Computed volume per atom and density for crystals of space group I4/mmm

Below are volume per atom and density of 8 crystals of space group I4/mmm. The values come from LDA calculations run in GPAW.

```json
[
  {"crystal": "Sr2ZnN2", "volume per atom (Å³)": 17.9, "density (g/cm³)": 4.978},
  {"crystal": "Co3NiSi8", "volume per atom (Å³)": 12.4, "density (g/cm³)": 5.150},
  {"crystal": "ScNi2Si2", "volume per atom (Å³)": 13.2, "density (g/cm³)": 5.497},
  {"crystal": "Sr2Bi", "volume per atom (Å³)": 36.3, "density (g/cm³)": 5.856},
  {"crystal": "YNi2Si2", "volume per atom (Å³)": 14.2, "density (g/cm³)": 6.139},
  {"crystal": "YCo2Si2", "volume per atom (Å³)": 13.9, "density (g/cm³)": 6.282},
  {"crystal": "LaNi2Si2", "volume per atom (Å³)": 15.5, "density (g/cm³)": 6.677},
  {"crystal": "CeRu2Si2", "volume per atom (Å³)": 16.3, "density (g/cm³)": 8.106}
]
```

The largest volume per atom in the table belongs to Sr2Bi (36.3 Å³), the smallest to Co3NiSi8 (12.4 Å³). The table gives no clear connection between volume per atom and density. The relation used throughout: density = mean atomic mass / volume per atom, in u/Å³, converted to g/cm³ by a factor of 1.6605. The 4 crystals that contain nickel have a mean volume per atom of 13.8 Å³. The others average 21.1 Å³. Replacing one element by the next heavier one in its group raises volume per atom each time: ScNi2Si2 13.2 Å³, YNi2Si2 14.2 Å³, LaNi2Si2 15.5 Å³. Volumes from LDA tend to be a little too small, which makes densities a little too high.